# Volume per atom, net spin moment per atom outside the frozen 4f shells and formation energy of crystals of four elements

Listed below are the volume per atom, net spin moment per atom outside the frozen 4f shells and formation energy of 10 crystals of four elements, as calculated with PBE in VASP. The mean atomic mass in the table is not a calculated result. It follows directly from the formula.

```
crystal       structure  volume per atom (Å³)  mean atomic mass (u)  net moment per atom, without frozen 4f (μB)  formation energy (eV/atom)
ErTiFe11C          Imm2                 12.39                    60                                          1.5                      −0.104
Sm2MnPd2Sb4      I4/mmm                 23.29                   117                                          0.4                      −0.673
Sm2Mn13Ni4C2       C2/m                 12.69                    61                                          0.3                      −0.064
Cs4DyV3S9            R3                 29.28                    67                                          0.2                      −1.448
HoErAl5Co           R3m                 18.58                    66                                          0.1                      −0.345
HoZn2CoP3          Amm2                 17.94                    64                                          0.0                      −0.558
Er3CrBeS7          P6_3                 19.53                    66                                          0.0                      −1.869
Dy2TmMn2Si3        Cmcm                 18.96                    86                                          0.0                      −0.633
SmMnInCu4          Pnma                 16.42                    82                                          0.0                      −0.119
TbGaNiSi       I4_1/amd                 17.34                    79                                          0.0                      −0.712
```

Crystals with a larger volume per atom mostly have a lower formation energy. An exception: HoErAl5Co has a volume per atom of 18.58 Å³ and TbGaNiSi one of 17.34 Å³, so the volume per atom of HoErAl5Co is larger. Even so, the formation energy of HoErAl5Co (−0.345 eV/atom) is higher than that of TbGaNiSi (−0.712 eV/atom). Among the entries, 3 crystals contain samarium. Their formation energy averages −0.285 eV/atom, and that of the other crystals −0.810 eV/atom.